This table holds Poisson's ratio, Debye temperature, bulk modulus and minimum optical phonon frequency of 16 crystals of three elements. None of it is measured. I calculated everything with SevenNet-0+D3(BJ) in SevenNet 0.13.0.

| crystal | Poisson's ratio | elastic Debye temperature (K) | bulk modulus (GPa) | min. optical phonon at Γ (cm⁻¹) |
|---|---|---|---|---|
| Li8GeO6 (R-3) | 0.264 | 742.51 | 111 | 207.94 |
| AlGa4N5 (R3m) | 0.297 | 599.57 | 193 | 84.51 |
| Li2SnO3 (Cmc2_1) | 0.314 | 374.41 | 65 | 94.59 |
| LiBiO3 (R-3) | 0.347 | 267.81 | 71 | 86.72 |
| TiNiSn (half-Heusler) | 0.394 | 259.81 | 127 | 175.45 |
| ZnCd2O3 (Imm2) | 0.408 | 255.89 | 111 | 62.05 |
| SnSiO4 (P2) | 0.266 | 249.42 | 24 | 37.85 |
| Al5Sb4As (Imm2) | 0.349 | 238.51 | 58 | 50.67 |
| AlGaSe3 (Cm) | 0.349 | 232.46 | 57 | 50.86 |
| K2PdF6 (Fm-3m) | 0.326 | 228.34 | 26 | 24.15 |
| Al2BiAs (P-4m2) | 0.366 | 202.92 | 58 | 74.13 |
| InAsO4 (P3_121) | 0.337 | 179.23 | 22 | 18.89 |
| HfPdGe (half-Heusler) | 0.438 | 167.23 | 142 | 146.15 |
| MnCdSe2 (R3m) | 0.405 | 161.68 | 51 | 35.58 |
| TiPdGe (half-Heusler) | 0.465 | 155.60 | 141 | 178.39 |
| Ga2In3Sb5 (C2) | 0.367 | 155.19 | 42 | 45.83 |

Li8GeO6 has the highest minimum optical phonon frequency in the table, 207.94 cm⁻¹. InAsO4 has the lowest, 18.89 cm⁻¹. Crystals with a higher minimum optical phonon frequency mostly have a higher bulk modulus too. Compare Li8GeO6 and AlGa4N5. The minimum optical phonon frequency of Li8GeO6 is higher (207.94 cm⁻¹ against 84.51 cm⁻¹), but its bulk modulus, 111 GPa, is lower than that of AlGa4N5, 193 GPa. I also find Li2SnO3 and ZnCd2O3 out of line. With 94.59 cm⁻¹ for Li2SnO3 and 62.05 cm⁻¹ for ZnCd2O3, Li2SnO3 has the higher minimum optical phonon frequency. Its bulk modulus, 65 GPa, is still lower than that of ZnCd2O3, 111 GPa. Averaged over the 3 crystals that contain germanium, the minimum optical phonon frequency is 177.49 cm⁻¹. For the others it is 64.71 cm⁻¹.